# Crystals of space group I4_1md and their density and volume per atom

We calculated density and volume per atom for 6 crystals of space group I4_1md with PET-MAD-S 1.6+D3(BJ), using UPET, and put the results in the table below. The mean atomic mass is fixed by the formula alone and isn't an output of the calculations.

| crystal | density (g/cm³) | mean atomic mass (u) | volume per atom (Å³) |
|---|---|---|---|
| HfSiO4 | 7.426 | 45 | 10.1 |
| TaN | 15.238 | 97 | 10.6 |
| MgZnF4 | 4.139 | 28 | 11.1 |
| TaP | 11.419 | 106 | 15.4 |
| Ba2S3 | 4.294 | 74 | 28.7 |
| TaAs | 12.478 | 128 | 17.0 |

The range of density runs from 4.139 g/cm³ for MgZnF4 up to 15.238 g/cm³ for TaN. Roughly speaking, crystals with a higher density tend to have a higher mean atomic mass too. One exception is HfSiO4 against Ba2S3: HfSiO4 has the higher density (7.426 g/cm³ versus 4.294 g/cm³), but its mean atomic mass is lower, 45 u versus 74 u. The volume per atom is 28.7 Å³ for Ba2S3 and 10.1 Å³ for HfSiO4. Since density is mean atomic mass divided by volume per atom, the larger volume makes Ba2S3 less dense, heavier atoms and all. Averaged over the 3 crystals that contain tantalum, density comes to 13.045 g/cm³. For all the others it's 5.286 g/cm³. The series TaN 15.238 g/cm³, TaP 11.419 g/cm³, TaAs 12.478 g/cm³ changes just one element down the group, yet density has no consistent direction.